Crystals of three elements compared by band gap, transverse speed of sound, Poisson's ratio and density of states near the Fermi level

Below are band gap, transverse speed of sound, Poisson's ratio and density of states near the Fermi level for 9 crystals of three elements. All values come from WC calculations run in SIESTA.

| crystal | band gap (eV) | transverse speed of sound (km/s) | Poisson's ratio | DOS within 0.2 eV of the Fermi level (states/eV per atom) |
|---|---|---|---|---|
| LiPdSn2 (Heusler) | 0.0 | 1.339 | 0.42 | 0.5 |
| Hg2SeS (R-3m) | 0.0 | 1.641 | 0.36 | 0.4 |
| CuPtSn2 (P-3m1) | 0.0 | 1.826 | 0.36 | 0.4 |
| Hg4TeSe3 (Cmmm) | 0.0 | 1.548 | 0.35 | 0.5 |
| MgAuF3 (cubic perovskite) | 0.0 | 2.191 | 0.33 | 0.6 |
| BaNbO3 (cubic perovskite) | 0.0 | 3.900 | 0.27 | 0.2 |
| Ta2Al3Co (R-3m) | 0.0 | 3.527 | 0.24 | 0.8 |
| Ti3NbN4 (Pm-3m) | 0.0 | 5.701 | 0.23 | 0.4 |
| ScNbB4 (P6/mmm) | 0.0 | 6.772 | 0.13 | 0.2 |

The highest transverse speed of sound belongs to ScNbB4 with 6.772 km/s, the lowest transverse speed of sound to LiPdSn2 with 1.339 km/s. A higher transverse speed of sound tends to come with a lower Poisson's ratio.

CuPtSn2 and Hg4TeSe3 go against this. CuPtSn2 has the higher transverse speed of sound (1.826 km/s against 1.548 km/s), yet its Poisson's ratio, 0.36, is higher than that of Hg4TeSe3, 0.35. Splitting the table by whether the crystals contain niobium gives a mean transverse speed of sound of 5.458 km/s for those 3 and 2.012 km/s for the others.